Mean nearest-neighbour distance and density of states near the Fermi level of crystals that contain platinum

The table below lists the mean nearest-neighbour distance and density of states near the Fermi level of 16 crystals that contain platinum, which I calculated with revPBE in GPAW.

<table>
<tr><th>crystal</th><th>structure</th><th>mean nearest-neighbour distance (Å)</th><th>DOS within 0.2 eV of the Fermi level (states/eV per atom)</th></tr>
<tr><td>PdPt2</td><td>P-3m1</td><td>2.81</td><td>1.92</td></tr>
<tr><td>AgPtMo6</td><td>Pm-3</td><td>2.58</td><td>0.86</td></tr>
<tr><td>LaPt5</td><td>P6/mmm</td><td>2.80</td><td>0.76</td></tr>
<tr><td>YPt5</td><td>P6/mmm</td><td>2.77</td><td>0.76</td></tr>
<tr><td>NiPtSi</td><td>half-Heusler</td><td>2.44</td><td>0.65</td></tr>
<tr><td>AlPtMo6</td><td>Pm-3</td><td>2.54</td><td>0.64</td></tr>
<tr><td>PdPtTe2</td><td>P-3m1</td><td>2.83</td><td>0.54</td></tr>
<tr><td>Ga2Pt</td><td>antifluorite</td><td>2.62</td><td>0.42</td></tr>
<tr><td>CuAuPtSn</td><td>F-43m</td><td>2.82</td><td>0.42</td></tr>
<tr><td>Al2Pt</td><td>antifluorite</td><td>2.59</td><td>0.40</td></tr>
<tr><td>In2Pt</td><td>antifluorite</td><td>2.82</td><td>0.40</td></tr>
<tr><td>Al2Pt</td><td>CdI2 type</td><td>2.64</td><td>0.36</td></tr>
<tr><td>Mg2Pt</td><td>antifluorite</td><td>2.74</td><td>0.30</td></tr>
<tr><td>Pt3Sn</td><td>Cu3Au type</td><td>2.88</td><td>0.30</td></tr>
<tr><td>Co2PtSi6</td><td>I4/mmm</td><td>2.35</td><td>0.29</td></tr>
<tr><td>LiMgPtSn</td><td>F-43m</td><td>2.83</td><td>0.28</td></tr>
</table>

The density of states near the Fermi level ranges from 0.28 states/eV per atom for LiMgPtSn to 1.92 states/eV per atom for PdPt2. Density of states near the Fermi level and mean nearest-neighbour distance do not appear to be related in any obvious way here. In Al2Pt (antifluorite) 0.40 states/eV per atom, Ga2Pt 0.42 states/eV per atom, In2Pt 0.40 states/eV per atom, where a single element is replaced by the next one down its group each time, the density of states near the Fermi level neither rises nor falls all the way.